The minimum optical phonon frequency, formation energy, maximum zone-centre phonon frequency without LO shift and volume per atom shown below for 13 crystals that contain palladium were calculated with MACE-MPA-0, with every run done in MACE 0.3.16.

```
crystal,min. optical phonon at Γ (cm⁻¹),formation energy (eV/atom),"max. phonon at Γ, no LO shift (cm⁻¹)",volume per atom (Å³)
AuPd3SnBi (P3m1),40.41,-0.30,131,18.88
AgPdSn8 (C222),21.76,-0.11,138,25.51
In2AgAuPd2 (P3m1),58.03,-0.32,146,18.03
NiPd2Sn (Heusler),123.70,-0.34,176,15.45
Pd4GeSn (P-6m2),-47.52,-0.44,210,16.42
Fe6Pd5Pt (P4/mmm),41.50,-0.08,230,14.04
Fe7CoNi5Pd (P4mm),43.81,-0.02,243,11.83
Ni3Pd (Cmmm),100.10,0.06,271,12.18
Pd8SiGe3 (Pmm2),-79.65,-0.45,310,15.16
CoPdSiGe (Pmn2_1),89.72,-0.38,364,14.00
LiAl2Pd (Heusler),184.82,-0.63,430,14.16
PdPb2O3 (Immm),-123.88,-0.91,497,16.15
FePd3B4 (Cm),38.42,-0.03,756,10.23
```

There is a general trend for the maximum zone-centre phonon frequency without LO shift to fall as the volume per atom rises, although it does not hold for every crystal. The trend has exceptions. PdPb2O3 has a larger volume per atom than Fe7CoNi5Pd (16.15 Å³ against 11.83 Å³), yet its maximum zone-centre phonon frequency without LO shift, 497 cm⁻¹, is higher than that of Fe7CoNi5Pd, 243 cm⁻¹. The tendency fails for LiAl2Pd and Ni3Pd as well. Although LiAl2Pd is the one with the larger volume per atom, at 14.16 Å³ versus 12.18 Å³, its maximum zone-centre phonon frequency without LO shift of 430 cm⁻¹ is higher than the 271 cm⁻¹ of Ni3Pd. Compare Pd4GeSn (volume per atom 16.42 Å³, maximum zone-centre phonon frequency without LO shift 210 cm⁻¹) with PdPb2O3 (volume per atom 16.15 Å³, maximum zone-centre phonon frequency without LO shift 497 cm⁻¹). The volume per atom nearly agrees, while the maximum zone-centre phonon frequency without LO shift does not.

The phonon frequencies below include negative numbers. These are the usual way of writing imaginary frequencies, and their presence means that this form of the structure is not stable. Calculations of this kind do not show whether all of these crystals can be made, and some of them exist only on paper.